### Calculated formation energy and volume per atom of crystals that contain thulium

Please find below the formation energy and volume per atom of 14 crystals that contain thulium, which I calculated with PBE in VASP 6.6.1. The column for mean atomic mass requires no calculation, since it follows from the formula.

| crystal | structure | formation energy (eV/atom) | mean atomic mass (u) | volume per atom (Å³) |
|---|---|---|---|---|
| TmCr6Sn6 | Cmmm | 0.061 | 91.8 | 18.67 |
| Tm3MnRu | P6_3/m | 0.016 | 132.6 | 24.25 |
| TmFe12C6 | R-3m | 0.011 | 48.0 | 9.40 |
| TmCr2Rh2 | Fddd | -0.010 | 95.7 | 17.83 |
| Tm2CoB4 | Ibam | -0.038 | 62.9 | 14.33 |
| Tm3GaCo3Hg8 | P4/mmm | -0.060 | 157.2 | 20.62 |
| TmZn8Fe4 | Fmm2 | -0.085 | 70.4 | 14.66 |
| Tm9Mn6In14Co | Fm-3m | -0.143 | 117.2 | 23.12 |
| Tm3Al5Co | R-3 | -0.372 | 77.8 | 19.30 |
| Tm2Ni5B4 | Fmmm | -0.446 | 61.3 | 11.42 |
| Tm2Ni12As7 | P-6 | -0.522 | 74.6 | 13.70 |
| Tm2Ni2Pt7Ge3 | C2/c | -0.708 | 145.6 | 16.22 |
| Tm3FeSi3 | C2/m | -0.753 | 92.4 | 18.91 |
| Tm6CoSi2S14 | P3 | -1.823 | 68.6 | 20.10 |

There is no evident connection between the formation energy and the mean atomic mass among these crystals. The formation energy ranges from -1.823 eV/atom for Tm6CoSi2S14 to 0.061 eV/atom for TmCr6Sn6. As a rule, PBE overestimates volumes a little, so the densities it gives are slightly below the measured values.